Calculated values of the Fermi velocity and degree of spin polarisation near the Fermi level are presented for 6 crystals that contain bismuth. The calculations were carried out with FLEUR at the PBE level. All structures had been optimised with PBEsol before the present calculations.

| crystal | mean Fermi velocity (×10⁵ m/s) | degree of spin polarisation (%) |
|---|---|---|
| CrFeBi2 (P-3m1) | 2.66 | 46.5 |
| NiReBi (half-Heusler) | 2.68 | 48.6 |
| MnCrBiP (P3m1) | 2.92 | 6.5 |
| VCrBi2 (P-3m1) | 2.49 | 55.3 |
| HoBi (rock salt) | 0.34 | 96.1 |
| DyPtBi (half-Heusler) | 0.29 | 97.0 |

The highest degree of spin polarisation near the Fermi level in the table belongs to DyPtBi (97.0 %), and the lowest to MnCrBiP (6.5 %). A higher Fermi velocity is, for the most part, accompanied by a lower degree of spin polarisation near the Fermi level. NiReBi and CrFeBi2 run counter to this tendency. The Fermi velocity of NiReBi (2.68 ×10⁵ m/s) exceeds that of CrFeBi2 (2.66 ×10⁵ m/s), whereas the degree of spin polarisation near the Fermi level of NiReBi (48.6 %) is higher than that of CrFeBi2 (46.5 %). Among the 3 crystals that contain chromium, the mean degree of spin polarisation near the Fermi level is 36.1 %. The remaining crystals have a mean of 80.6 %.